# Crystals that contain chromium: calculated bulk modulus, longitudinal speed of sound and volume per atom

The table lists the bulk modulus, longitudinal speed of sound and volume per atom of 8 crystals that contain chromium, as calculated at the PBEsol level with VASP 6.6.1.

```
crystal              bulk modulus (GPa)  longitudinal speed of sound (km/s)  volume per atom (Å³)
Cr2Tl (I4/mmm)                   168.61                                4.75                14.619
Cr2In (I4/mmm)                   176.84                                5.87                14.096
ZrCr2 (cubic Laves)              194.27                                6.01                14.579
CrSi2 (I4/mmm)                   210.07                                9.36                11.615
Cr2Ga (I4/mmm)                   211.19                                6.67                12.085
HfCrC2 (P4/mmm)                  246.83                                6.82                10.506
Cr3Mo (Fm-3m)                    276.91                                7.19                12.238
CrC (WC type)                    371.68                               10.47                 8.048
```

The extremes of the longitudinal speed of sound are given by CrC with 10.47 km/s at the upper end and by Cr2Tl with 4.75 km/s at the lower end. Where the volume per atom is larger, the longitudinal speed of sound is mostly lower. Not every pair fits. For ZrCr2 the volume per atom is 14.579 Å³ and the longitudinal speed of sound is 6.01 km/s. For Cr2In they are 14.096 Å³ and 5.87 km/s. The longitudinal speed of sound of ZrCr2 is higher, although its volume per atom is larger. A continuous decrease of the longitudinal speed of sound is found in the series Cr2Ga 6.67 km/s, Cr2In 5.87 km/s, Cr2Tl 4.75 km/s, where one element is successively replaced by the one below it in the same group.